Formation energy and net spin moment per atom: results for crystals of three elements

The table below lists formation energy and net spin moment per atom for 15 crystals of three elements, calculated with PBE in CP2K 2026.2. The mean atomic mass column is derived from the formula and was not calculated.

| crystal | mean atomic mass (u) | formation energy (eV/atom) | net moment per atom (μB) |
|---|---|---|---|
| HfVO4 (Cmmm) | 48.9 | -2.8890 | 0.17 |
| VWO5 (Pmm2) | 45.0 | -2.2126 | 0.09 |
| Ti3VO8 (Cm) | 26.9 | -2.8725 | 0.08 |
| FeCo2Ge (Heusler) | 61.6 | -0.1388 | 1.44 |
| Fe2Ni2N (P4/mmm) | 48.6 | -0.0217 | 1.28 |
| MnCdO2 (P4/mmm) | 49.8 | -1.1256 | 1.24 |
| YCrO3 (R-3c) | 37.8 | -2.7965 | 0.00 |
| AlNi6Cu (P4/mmm) | 55.3 | -0.1780 | 0.29 |
| VWO4 (I-4m2) | 49.8 | -2.1361 | 0.43 |
| Mn4CoNi5 (P4/mmm) | 57.2 | -0.0737 | 2.03 |
| MgCr4Se8 (R3m) | 66.5 | -0.6247 | 0.78 |
| Ti3VO8 (P-4m2) | 26.9 | -2.8448 | 0.08 |
| NbCr3C4 (C2/m) | 37.1 | -0.0651 | 0.63 |
| MnGaPt (half-Heusler) | 106.6 | -0.3715 | 1.33 |
| KCoS2 (C2/c) | 40.5 | -0.6822 | 0.00 |

The table shows a tendency for net spin moment per atom to be larger where mean atomic mass is higher. AlNi6Cu and Fe2Ni2N do not fit this pattern. Mean atomic mass is higher for AlNi6Cu (55.3 u against 48.6 u), while its net spin moment per atom is smaller (0.29 μB against 1.28 μB). The same deviation appears for HfVO4 and NbCr3C4. With 48.9 u against 37.1 u, the mean atomic mass of HfVO4 is higher. Its net spin moment per atom, 0.17 μB, is nevertheless smaller than that of NbCr3C4, 0.63 μB. HfVO4 and MnCdO2 have nearly the same mean atomic mass, 48.9 u and 49.8 u, but clearly different net spin moment per atom: 0.17 μB against 1.24 μB.